Listed below are the gap between filled and empty levels and distance to the site's neighbours of 9 point defects in crystals that contain oxygen. All values are calculated, with r2SCAN as the method and VASP as the program.

| crystal | crystal structure | defect | gap between filled and empty levels (eV) | mean distance to neighbours (Å) |
|---|---|---|---|---|
| AlBiO3 | R3c | In-doped, cell of 40 atoms | 3.2 | 2.11 |
| ScBiO3 | R3c | La-doped, cell of 30 atoms | 3.1 | 2.39 |
| TiGeO4 | Cmmm | 6.25% N | 1.8 | 1.97 |
| Sr3HfTi2O9 | P-3m1 | Ni-doped, cell of 30 atoms | 1.5 | 1.89 |
| ZnSnO3 | R-3 | Ga-doped, cell of 40 atoms | 0.0 | 2.06 |
| Ga2O3 | C2/m | 12.5% Sn | 0.0 | 2.02 |
| ScInO3 | R-3 | 8.33% Cl | 0.0 | 2.73 |
| TiO2 | I4_1/amd | 25% Sb | 0.0 | 2.01 |
| SrZrO3 | cubic perovskite | 16.7% N | 0.0 | 2.15 |

The data do not show any evident connection between the gap between filled and empty levels and the distance to the site's neighbours. A distinction can be drawn between the 3 crystals that contain titanium, with a mean distance to the site's neighbours of 1.96 Å, and the rest, with 2.24 Å.